For 12 point defects in crystals that contain carbon the calculated defect formation energy, outward shift of the neighbours and maximum shift of a host atom are given below. The calculations used SevenNet-0 and were run in SevenNet.

| crystal | crystal structure | defect | defect formation energy (eV) | mean outward shift of neighbours (Å) | max. shift of a host atom (Å) |
|---|---|---|---|---|---|
| SiCO4 | C222_1 | O vacancy (site 2 of 2), cell of 23 atoms | 4.3 | −0.228 | 0.59 |
| NbWC2 | P-6m2 | Nb vacancy, cell of 31 atoms | 3.1 | 0.025 | 0.36 |
| Si2SnC3 | P3m1 | Si-on-Sn antisite, cell of 54 atoms | −2.8 | −0.175 | 0.20 |
| Si5SnC6 | R3 | Si vacancy (site 3 of 3), cell of 23 atoms | 8.0 | 0.180 | 0.19 |
| HfTaNbC3 | Imm2 | Ta vacancy, cell of 29 atoms | 4.4 | 0.088 | 0.12 |
| HfNbC2 | P4/mmm | Nb vacancy, cell of 31 atoms | 5.2 | 0.077 | 0.10 |
| Al2CO | P-6m2 | Al vacancy (next to 3 C and 2 O), cell of 31 atoms | 4.7 | 0.087 | 0.09 |
| WMo2C3 | P-6m2 | W vacancy, cell of 23 atoms | 3.5 | 0.032 | 0.07 |
| Si4GeSn2C5 | Cm | Ge-on-Si antisite (site 1 of 4), cell of 24 atoms | 1.3 | 0.058 | 0.06 |
| NbC | rock salt | Nb vacancy, cell of 31 atoms | 3.7 | 0.027 | 0.04 |
| Zr5CN4 | C2/m | N vacancy (site 2 of 2), cell of 29 atoms | 3.2 | 0.025 | 0.04 |
| Ta2Nb4C3 | C2/m | Ta-on-Nb antisite (site 1 of 2), cell of 27 atoms | −0.2 | −0.009 | 0.01 |

Crystals with a larger outward shift of the neighbours tend to have a higher defect formation energy as well, though not in every case. Compare the Ge-on-Si antisite in Si4GeSn2C5 and the O vacancy in SiCO4: outward shift of the neighbours 0.058 Å and −0.228 Å, defect formation energy 1.3 eV and 4.3 eV. Here the crystal with the larger outward shift of the neighbours has the lower defect formation energy, against the trend. Here the defects carry no charge, and the energies assume that atoms are exchanged with the pure elements.